## Computed elastic constant C44, elastic constant C12 and Young's modulus for crystals that contain antimony

The table that follows gathers 11 crystals that contain antimony together with their elastic constant C44, elastic constant C12 and Young's modulus. The values are not measured but calculated, with MACE-MPA-0 as implemented in MACE.

| crystal | C44 (GPa) | C12 (GPa) | Young's modulus (GPa) |
|---|---|---|---|
| AlNi2Sb (P4mm) | 3 | 97.5 | 37.96 |
| Ge3Sb4 (P31c) | 7 | 27.9 | 18.27 |
| In3SbN2 (I-4m2) | 7 | 55.1 | 27.54 |
| In3SbAs2 (P3m1) | 16 | 34.0 | 47.89 |
| AlGa4In3Sb8 (P3m1) | 21 | 35.4 | 58.17 |
| Al4BiSbAs2 (R3m) | 21 | 37.2 | 62.87 |
| LaMgBiSb (P4/nmm) | 24 | 42.1 | 65.10 |
| EuPdSb (P6_3/mmc) | 26 | 88.8 | 57.17 |
| Al4Sb2AsP (R3m) | 26 | 44.6 | 74.51 |
| Ca3Cu3SbAsP (P-6) | 40 | 46.7 | 72.10 |
| Mn3Co3Sb2As (P-62m) | 47 | 85.4 | 116.49 |

- The Young's modulus ranges from 18.27 GPa for Ge3Sb4 to 116.49 GPa for Mn3Co3Sb2As.
- Looking down the table, I see that the crystals with a higher elastic constant C44 mostly show a higher Young's modulus too.
- I note an exception in EuPdSb and Al4BiSbAs2. Although EuPdSb has a higher elastic constant C44 (26 GPa) than Al4BiSbAs2 (21 GPa), its Young's modulus of 57.17 GPa is lower than the 62.87 GPa found for Al4BiSbAs2.
- The 5 crystals that contain arsenic have a mean Young's modulus of 74.77 GPa, the others one of 44.03 GPa.